For 11 films with (010) faces that contain carbon, we report the density of states near the Fermi level and work function as obtained from calculations with PBE, run in VASP 6.6.1. The calculations start from crystal structures that had previously been relaxed with PBEsol.

| crystal | crystal structure | film | DOS within 0.2 eV of the Fermi level (states/eV per atom) | work function (eV) |
|---|---|---|---|---|
| Sc3CoC4(010) | Immm | 4.3 Å | 0.56 | 4.17 |
| W2C(010) | Pbcn | 12.1 Å | 0.54 | 4.35 |
| TiTaNbC3(010) | Imm2 | 4.4 Å | 0.44 | 3.44 |
| Si2Ge2SnC(010) | Imm2 | 7.7 Å | 0.40 | 4.90 |
| Zr3CN2(010) | Immm | 6.9 Å | 0.30 | 2.55 |
| HfTi2CN2(010) | Imm2 | 8.7 Å | 0.28 | 2.97 |
| Ti2CN(010) | Pmmn | 8.5 Å | 0.22 | 3.46 |
| Si4GeC(010) | Imm2 | 7.3 Å | 0.20 | 4.75 |
| ZrTiC2(010) | Pmmn | 6.8 Å | 0.19 | 4.05 |
| Hf2TiC3(010) | Immm | 9.0 Å | 0.16 | 4.11 |
| MoSi2C3(010) | Imm2 | 4.8 Å | 0.15 | 5.29 |

In this table, the work function and the density of states near the Fermi level show no clear relation to each other. With work functions of 3.44 eV and 3.46 eV, TiTaNbC3(010) and Ti2CN(010) are almost alike in this respect, yet their densities of states near the Fermi level differ clearly, at 0.44 states/eV per atom and 0.22 states/eV per atom.